### Table of minimum optical phonon frequency, maximum zone-centre phonon frequency without LO shift and density for a set of crystals that contain oxygen

The table below lists the minimum optical phonon frequency, maximum zone-centre phonon frequency without LO shift and density of 6 crystals that contain oxygen, all calculated with PET-OMat-S in UPET.

```
crystal	structure	min. optical phonon at Γ (cm⁻¹)	max. phonon at Γ, no LO shift (cm⁻¹)	density (g/cm³)
Ca2Ti2MnO8	C2/m	87.33	659	3.699
SiO2	P6_222	13.39	1167	2.373
TiVO4	Cmmm	-89.52	764	4.286
La2NbZnO6	P4/mmm	-106.70	649	6.661
BaCaHf2O6	P4/mmm	-133.06	806	7.318
ScNbO4	P2_1/c	-166.64	749	4.946
```

The highest minimum optical phonon frequency belongs to Ca2Ti2MnO8 and the lowest minimum optical phonon frequency to ScNbO4, with 87.33 cm⁻¹ and -166.64 cm⁻¹ respectively. Crystals with a higher density mostly have a lower minimum optical phonon frequency, though the trend is not strict. Compare Ca2Ti2MnO8 with SiO2: the density is higher for Ca2Ti2MnO8 (3.699 g/cm³ against 2.373 g/cm³), while the minimum optical phonon frequency is higher (87.33 cm⁻¹ against 13.39 cm⁻¹).

A word on reading the phonon frequencies below: any negative entry is really an imaginary frequency, and it shows that the structure is not stable in this form.